Using SIESTA at the RPBE level, we have calculated the net spin moment per atom and work function of 7 films that contain aluminium, and the table below sets them side by side. Before these calculations were made, the crystal structures had been relaxed with a different method, PBEsol.

| crystal | film | net moment per atom (μB) | work function (eV) |
|---|---|---|---|
| Ti2Al7(311) | 11 Å, Ti at the surface | 0.24 | 2.91 |
| AlFe(110) | 8 Å, Al at the surface | 0.73 | 4.29 |
| AlFe2Co(110) | 8 Å, Co at the surface | 1.46 | 4.44 |
| Al2Co3Ag(001) | 12 Å, Ag at the surface | 0.37 | 4.06 |
| AlFeCo2(110) | 8 Å, Al at the surface | 1.26 | 4.44 |
| AlCo(001) | 12 Å, Al at the surface | 0.23 | 4.13 |
| AlFe2Rh(110) | 8 Å, Rh at the surface | 1.47 | 4.14 |

For the 4 crystals that contain iron, the mean work function is 4.33 eV, and for all the others it is 3.70 eV. On the whole, crystals with a larger net spin moment per atom also tend to have a larger work function, although the trend is not without exceptions. The tendency does not hold for AlFe2Rh(110) and AlFeCo2(110). With a larger net spin moment per atom (1.47 μB against 1.26 μB), AlFe2Rh(110) still has a smaller work function (4.14 eV against 4.44 eV).